Calculated density of states near the Fermi level and change in volume per atom for point defects in crystals that contain protactinium

The values in this table are density of states near the Fermi level and change in volume per atom for 6 point defects in crystals that contain protactinium, calculated in the unnamed code at the PBEsol level.

| crystal | crystal structure | defect | DOS within 0.4 eV of the Fermi level (states/eV per atom) | change in volume (%) |
|---|---|---|---|---|
| Pa | fcc | Ta-doped, cell of 27 atoms | 1.9 | -0.937 |
| Pa3Sb4 | I-43d | 16.7% Zr | 1.9 | -1.858 |
| PaSO | half-Heusler | As-doped, cell of 24 atoms | 1.6 | 2.016 |
| PaN | rock salt | Ta-doped, cell of 54 atoms | 0.8 | -1.315 |
| PaIr3 | P4/mmm | Ni-doped, +2.4% biaxial strain in the (001) plane, cell of 32 atoms | 0.6 | -0.435 |
| PaPt3 | P6_3/mmc | Hf-doped, cell of 24 atoms | 0.5 | -1.611 |

I could not see any consistent connection between the densities of states near the Fermi level and the changes in volume per atom in this set.